Minimum direct gap and density of crystals of space group C2/c

We calculated the minimum direct gap and density of 7 crystals of space group C2/c with PBEsol, using ABINIT, and collect the values below. No calculation was needed for the mean atomic mass, which follows from the formula.

```json
[
  {"crystal": "LuBiO4", "mean atomic mass (u)": 75, "minimum direct gap (eV)": 0.5, "density (g/cm³)": 9.82},
  {"crystal": "LaBiO4", "mean atomic mass (u)": 69, "minimum direct gap (eV)": 0.9, "density (g/cm³)": 7.76},
  {"crystal": "YBiO4", "mean atomic mass (u)": 60, "minimum direct gap (eV)": 0.8, "density (g/cm³)": 7.66},
  {"crystal": "YTaO4", "mean atomic mass (u)": 56, "minimum direct gap (eV)": 4.2, "density (g/cm³)": 7.68},
  {"crystal": "NaSi", "mean atomic mass (u)": 26, "minimum direct gap (eV)": 1.2, "density (g/cm³)": 1.83},
  {"crystal": "NaMgBO3", "mean atomic mass (u)": 18, "minimum direct gap (eV)": 3.7, "density (g/cm³)": 2.94},
  {"crystal": "LiMgBO3", "mean atomic mass (u)": 15, "minimum direct gap (eV)": 4.6, "density (g/cm³)": 2.76}
]
```

No crystal in the table exceeds the density of LuBiO4, and none falls below that of NaSi. As the mean atomic mass grows, the density tends to grow with it, though not in every case. YBiO4 and YTaO4 go against this tendency. YBiO4 has the higher mean atomic mass (60 u against 56 u), yet its density, 7.66 g/cm³, is lower than that of YTaO4, 7.68 g/cm³. Among the 3 crystals that contain bismuth, the density averages 8.41 g/cm³. Outside this group the average is 3.80 g/cm³.